Band gaps of crystals of space group P6_3/mmc

What follows are the calculated band gaps of 9 crystals of space group P6_3/mmc. The method was HSE06, and the program was the unnamed code. No calculation was needed for the mean atomic mass. The chemical formula fixes it.

| crystal | mean atomic mass (u) | band gap (eV) |
|---|---|---|
| SrTe | 107.61 | 2.9 |
| SrO | 51.81 | 4.0 |
| SnTe | 123.16 | 0.8 |
| RbBr | 82.69 | 5.2 |
| Ge | 72.63 | 0.4 |
| GaN | 41.87 | 2.7 |
| PbTe | 167.40 | 1.6 |
| KCl | 37.27 | 6.0 |
| N | 14.01 | 9.4 |

There is a clear tendency here. The band gap is usually smaller when the mean atomic mass is higher. The tendency does not hold for RbBr and GaN. Of the two, RbBr has the higher mean atomic mass, at 82.69 u compared with 41.87 u. But its band gap of 5.2 eV is larger than the 2.7 eV of GaN. The 3 crystals that contain tellurium have a mean band gap of 1.8 eV. The others average 4.6 eV.